Crystals that contain oxygen, with density and volume per atom

Given below are density and volume per atom of 9 crystals that contain oxygen, as calculated with rev-vdW-DF2 using VASP. The mean atomic mass column is fixed by composition and is not a result of the calculations.

```
crystal,structure,density (g/cm³),volume per atom (Å³),mean atomic mass (u)
Ag2O,Pn-3m,7.15,17.94,77
SnO,P4/nmm,6.24,17.92,67
BaO2,I4/mmm,5.56,16.85,56
SnO2,rutile,6.73,12.39,50
RhO2,fluorite,7.70,9.70,45
As2O3,Fd-3m,4.06,16.20,40
KNbO3,cubic perovskite,4.66,12.84,36
SiO2,P6_422,2.40,13.87,20
FeH2O2,P-3m1,3.72,8.02,18
```

Ag2O has the largest volume per atom in the table, at 17.94 Å³. FeH2O2 has the smallest, at 8.02 Å³. A higher mean atomic mass mostly goes with a larger volume per atom here. Against this trend, the volume per atom of RhO2 (9.70 Å³) is smaller than that of SiO2 (13.87 Å³), even though the mean atomic mass of RhO2 (45 u) is higher than that of SiO2 (20 u).